**The formation energy, Fermi velocity and mean nearest-neighbour distance of crystals of two elements**

The table lists the formation energy, Fermi velocity and mean nearest-neighbour distance of 14 crystals of two elements, calculated with LDA in Quantum ESPRESSO.

| crystal | structure | formation energy (eV/atom) | mean Fermi velocity (×10⁵ m/s) | mean nearest-neighbour distance (Å) |
|---|---|---|---|---|
| MoC | rock salt | 0.073 | 6.0 | 2.16 |
| CuSe | wurtzite | -0.088 | 5.3 | 2.30 |
| SnP | zinc blende | 0.262 | 5.0 | 2.63 |
| TaC | P6_3/mmc | -0.443 | 6.5 | 2.12 |
| WS | WC type | -0.120 | 6.0 | 2.45 |
| TiN | rock salt | -2.196 | 7.4 | 2.09 |
| CuPt | CsCl type | -0.088 | 3.2 | 2.55 |
| MnCu2 | P-3m1 | 0.200 | 3.5 | 2.43 |
| NbC | rock salt | -0.629 | 8.3 | 2.21 |
| AlW3 | Fm-3m | 0.150 | 4.9 | 2.69 |
| SnP | P-3m1 | -0.002 | 5.0 | 2.40 |
| NiSi2 | I4/mmm | -0.048 | 6.4 | 2.28 |
| MnNi | R-3m | 0.055 | 2.9 | 2.40 |
| RhTe2 | CdI2 type | -0.355 | 6.6 | 2.63 |

With 0.262 eV/atom, the formation energy of SnP (zinc blende) is the highest in the table. The formation energy of TiN, -2.196 eV/atom, is the lowest. As a tendency, a higher formation energy goes with a lower Fermi velocity. A few crystals may depart from it. The trend does not hold for MoC and CuPt. Although MoC has the higher formation energy, 0.073 eV/atom compared with -0.088 eV/atom, its Fermi velocity of 6.0 ×10⁵ m/s is higher than that of CuPt, 3.2 ×10⁵ m/s.